### Volume per atom and density of crystals of two elements from calculation

Using revPBE+D3 in GPAW 26.7.0, we calculated the volume per atom and density of 11 crystals of two elements, which the table below summarizes. The mean atomic mass follows from the formula alone and does not depend on the calculations.

```
crystal,mean atomic mass (u),volume per atom (Å³),density (g/cm³)
TaSe2 (P6_3/mmc),112.96,21.94,8.6
GeSe (Pnma),75.80,24.64,5.1
GaAs (wurtzite),72.32,23.51,5.1
TiSe2 (CdI2 type),68.60,21.89,5.2
GaP (wurtzite),50.35,20.94,4.0
ZnS (wurtzite),48.72,19.29,4.2
CuO (Cccm),39.77,11.20,5.9
TiO2 (P4_2/mnm),26.62,10.64,4.2
ScF3 (ReO3 type),25.49,16.64,2.5
SiC (P6_3mc),20.05,10.48,3.2
SiO2 (R32),20.03,16.34,2.0
```

The largest volume per atom in the set belongs to GeSe, at 24.64 Å³, while SiC has the smallest volume per atom, at 10.48 Å³. A higher mean atomic mass is, in most cases, accompanied by a larger volume per atom. The trend does not hold for CuO and ScF3. Although the mean atomic mass of CuO is higher (39.77 u compared with 25.49 u), its volume per atom is smaller, at 11.20 Å³ against 16.64 Å³.